Computed lattice parameters a, crystals with the spinel structure

Calculated lattice parameters a for 8 crystals with the spinel structure are tabulated here. Method: PET-OMat-S+D3(BJ), program: UPET. Unlike the other columns, the mean atomic mass needs no calculation: the formula fixes it.

```
crystal,mean atomic mass (u),a (Å)
Si2GeN4,26,7.896
Mg2GeO4,26,8.285
MgRh2O4,42,8.569
CaRh2O4,44,8.891
ZnAl2S4,35,9.969
ZnAl2Se4,62,10.556
Lu2ZnS4,78,10.720
Lu2HgS4,97,11.023
```

The lattice parameter a spans 7.896 Å (Si2GeN4) to 11.023 Å (Lu2HgS4). As a rule, though not without exceptions, a crystal with a higher mean atomic mass also has a larger lattice parameter a. The comparison between MgRh2O4 and ZnAl2S4 breaks the pattern. The mean atomic mass is 42 u for MgRh2O4 and 35 u for ZnAl2S4, but the lattice parameter a of MgRh2O4, 8.569 Å, is smaller than the 9.969 Å found for ZnAl2S4.